Elastic constant C33, transverse speed of sound and longitudinal speed of sound across crystals of space group I4/mmm

Using LAMMPS 22 Jul 2025 and EAM, the elastic constant C33, transverse speed of sound and longitudinal speed of sound were calculated for 9 crystals of space group I4/mmm, as listed in the table below.

```
crystal,C33 (GPa),transverse speed of sound (km/s),longitudinal speed of sound (km/s)
TaPd8,196,1.62,4.12
Fe2CoPt,200,1.83,4.27
Cu4Ag5,144,1.91,4.14
Fe5Cu3,140,2.00,4.47
CuPd3,216,2.09,4.66
Fe2CoPd,189,2.25,4.89
FeNi2Pd,175,2.26,4.73
Fe2CoNi,168,2.33,4.89
Co2Cu,196,2.64,5.17
```

Knowing the transverse speed of sound of a crystal in this table tells you little about its elastic constant C33. In the series Fe2CoNi 168 GPa, Fe2CoPd 189 GPa, Fe2CoPt 200 GPa, only one element changes, moving down its group, and the elastic constant C33 goes up at every step.